Elastic constant C13 and elastic constant C11 of selected crystals that contain silicon

The table lists the elastic constant C13 and elastic constant C11 of 14 crystals that contain silicon, calculated at the MACE-MPA-0 level with MACE.

```
crystal     structure  C13 (GPa)  C11 (GPa)
TaWSi2         P4/mmm      -28.4        218
Sr3SiSe          P3m1        6.3         42
ZrTaSi2        P4/mmm       10.7        230
Sc10Si3Ge3      P-62m       31.6        186
SiGe             R-3m       36.6        149
SiGeSn2         P-4m2       51.1         98
LaGdSi4         I-4m2       65.6        112
HfSiC2           P3m1      100.2        257
Pd4SiGe         P-6m2      120.6        177
Ni2Pd2SiGe      P-6m2      120.7        252
Co3Ni2Si10       R-3m      122.4        288
InFe2Co4Si       R-3m      122.6        343
Ir4SiGe         P-6m2      235.7        352
CoMoSi          P-62m      238.4        373
```

In general, the elastic constant C13 is higher where the elastic constant C11 is higher, although the relation is not strict. One departure from the trend concerns TaWSi2 and SiGeSn2: the elastic constant C11 of TaWSi2 is higher (218 GPa versus 98 GPa), yet its elastic constant C13 (-28.4 GPa) is lower than that of SiGeSn2 (51.1 GPa).

A comparable exception arises for ZrTaSi2 and LaGdSi4. The higher elastic constant C11 belongs to ZrTaSi2 (230 GPa, compared with 112 GPa for LaGdSi4), but the elastic constant C13 of ZrTaSi2, 10.7 GPa, is lower than that of LaGdSi4, 65.6 GPa. Among the crystals considered, CoMoSi has the highest elastic constant C11 (373 GPa), while Sr3SiSe has the lowest (42 GPa). For the 3 entries that contain cobalt, the mean elastic constant C11 amounts to 335 GPa, as against 188 GPa for the rest.